**Volume per atom, longitudinal speed of sound and estimated Vickers hardness across crystals that contain arsenic**

Here are 15 crystals that contain arsenic with their volume per atom, longitudinal speed of sound and estimated Vickers hardness. These values come from PET-OMAD-S calculations run in UPET 0.3.1.

```
crystal        structure  volume per atom (Å³)  longitudinal speed of sound (km/s)  estimated Vickers hardness (GPa)
B3SbAs2            I-4m2                 14.95                                 6.5                             13.38
In2BAsP2            Imm2                 20.75                                 5.2                              6.32
Ga6As5N             P31m                 20.30                                 4.9                              6.13
InBAsP              Pmm2                 18.62                                 5.3                              6.04
Al3Ga3SbAs3P2         Cm                 22.74                                 5.3                              5.75
GaAs            wurtzite                 22.71                                 4.6                              5.54
Al3InAs3P           Pmm2                 23.44                                 5.3                              5.08
GaInBAs3            P3m1                 21.31                                 4.6                              4.92
GaIn5As2P4            P1                 25.33                                 4.5                              4.46
AlGaIn2As4            Cm                 25.50                                 4.4                              4.38
AlIn4As3P2            C2                 25.87                                 4.5                              4.32
Al2In3As5           Imm2                 25.94                                 4.4                              4.24
Al4In4Sb7As         Fmm2                 30.82                                 4.0                              3.54
In5Sb3As2           Imm2                 31.92                                 3.7                              3.31
AlIn5Sb4As2           Cm                 31.34                                 3.7                              3.19
```

Of all the entries, B3SbAs2 has the smallest volume per atom (14.95 Å³), while In5Sb3As2 has the largest (31.92 Å³). As a rough rule, crystals with a higher estimated Vickers hardness here tend to have a smaller volume per atom, though not in every case.

For In2BAsP2 and InBAsP, the estimated Vickers hardness is 6.32 GPa and 6.04 GPa, and the volume per atom is 20.75 Å³ and 18.62 Å³. Here the crystal with the higher estimated Vickers hardness has the larger volume per atom, against the tendency. Another exception: Al3Ga3SbAs3P2 has a higher estimated Vickers hardness than GaInBAs3 (5.75 GPa against 4.92 GPa), but its volume per atom is larger, 22.74 Å³ compared with 21.31 Å³. Splitting the table helps here: 4 crystals contain boron, with a mean volume per atom of 18.91 Å³, while the others average 25.99 Å³.